Point defects in crystals that contain phosphorus: distance to the site's neighbours, change in volume per atom and substitution energy

Below, 9 point defects in crystals that contain phosphorus with their distance to the site's neighbours, change in volume per atom and substitution energy, each value calculated at the MACE-MPA-0 level in MACE.

```
crystal	crystal structure	defect	mean distance to neighbours (Å)	change in volume (%)	substitution energy (eV)
B6AsP2N3	Cm	Sn-doped, cell of 24 atoms	2.1744	3.6	4.749
CeOs4P12	Im-3	Ge-doped, cell of 34 atoms	2.4449	1.0	1.069
Ga4AsP3	R3m	S-doped, cell of 32 atoms	2.4852	0.1	-0.133
AlTlAsP	R3m	Cd-doped, cell of 32 atoms	2.5745	-0.4	-0.367
AlGaAsP	R3m	In-doped, cell of 28 atoms	2.5905	1.8	0.875
NbCrP	Pnma	Ni-doped, cell of 24 atoms	2.6624	-0.1	-0.289
Ga4SbAsP2	R3m	Te-doped, cell of 32 atoms	2.6933	1.9	0.259
GaInP2	P-4m2	Pb-doped, cell of 32 atoms	2.6985	1.0	1.409
K4HgP2	R-3m	Rb-doped, cell of 28 atoms	3.6702	1.0	0.126
```

Change in volume per atom ranges from -0.4 % for Cd-doped AlTlAsP to 3.6 % for Sn-doped B6AsP2N3. Substitution energy tends to follow change in volume per atom: the entries with a larger change in volume per atom mostly show a higher substitution energy. Te-doped Ga4SbAsP2 and Pb-doped GaInP2 do not fit the tendency. The change in volume per atom of Te-doped Ga4SbAsP2 is larger (1.9 % against 1.0 %), while its substitution energy is lower (0.259 eV against 1.409 eV).